**Formation energy and volume per atom for crystals that contain scandium**

The formation energy and volume per atom below were calculated for 14 crystals that contain scandium with MACE-MPA-0, using MACE. Mean atomic masses are fixed by the formulas and need no calculation.

```
crystal,structure,mean atomic mass (u),formation energy (eV/atom),volume per atom (Å³)
Sc2Ge2Te5,Cm,97.0,-0.685,29.768
LaScAl2O6,R32,33.4,-3.349,10.518
YSc2GaSiO8,Cm,31.1,-2.979,12.165
Sc3Al3Ga2B4N12,P3,23.6,-0.941,9.896
ScHO2,Pnma,19.5,-2.777,10.018
Sc2SnPbO6,R3,51.2,-2.565,13.485
YScO3,cubic perovskite,36.4,-3.206,12.973
YScIn2N4,Imma,52.4,-0.754,13.050
LaScB2S6,R-3,39.8,-1.152,21.999
Sr2ScSbO6,I4/m,43.8,-2.862,13.425
Sc3AlC,Pm-3m,34.8,-0.617,18.177
Y4ScInN6,P-6m2,50.0,-1.352,16.346
ScInSeO2,P2/m,54.1,-1.826,17.546
ScBN2,P3m1,20.9,-0.811,9.976
```

As mean atomic mass rises, volume per atom mostly rises too. Compare YScIn2N4 with Sc3AlC. With 52.4 u, YScIn2N4 has the higher mean atomic mass (against 34.8 u), yet its volume per atom of 13.050 Å³ is smaller than the 18.177 Å³ of Sc3AlC.